Each row gives the Debye temperature and bulk modulus of one of 15 crystals that contain oxygen, as calculated with MACE-MPA-0 in MACE.

| crystal | structure | elastic Debye temperature (K) | bulk modulus (GPa) |
|---|---|---|---|
| TiSi2GeO8 | Imm2 | 906.8 | 239.2 |
| Li3NbGa3O8 | R-3m | 468.9 | 99.3 |
| NbO2 | C2/m | 399.0 | 163.4 |
| LiCuAg6O4 | I222 | 222.6 | 76.5 |
| TaFeO4 | I-4m2 | 440.8 | 167.3 |
| La2AlFeO6 | C2/m | 479.6 | 162.0 |
| Sc2GaInO6 | Cm | 445.3 | 120.5 |
| MgPbO3 | cubic perovskite | 380.3 | 126.6 |
| Zn4AsPH2O10 | P1 | 375.4 | 55.2 |
| BaCa3Sb2O | I4mm | 258.9 | 40.0 |
| LaBiTeO2 | I4mm | 205.5 | 75.0 |
| Sn4S7O | R3m | 291.8 | 48.1 |
| Sc3AlO6 | Cm | 573.4 | 135.7 |
| ZnCuPb2O6 | R3 | 282.7 | 123.3 |
| MgZnCd2O4 | Cmc2_1 | 312.9 | 102.3 |

On the whole, sorting by Debye temperature also sorts by bulk modulus, with some departures. The tendency fails for Li3NbGa3O8 and MgPbO3. Although Li3NbGa3O8 has the higher Debye temperature (468.9 K against 380.3 K), its bulk modulus is lower (99.3 GPa against 126.6 GPa). Debye temperature ranges from 205.5 K for LaBiTeO2 to 906.8 K for TiSi2GeO8.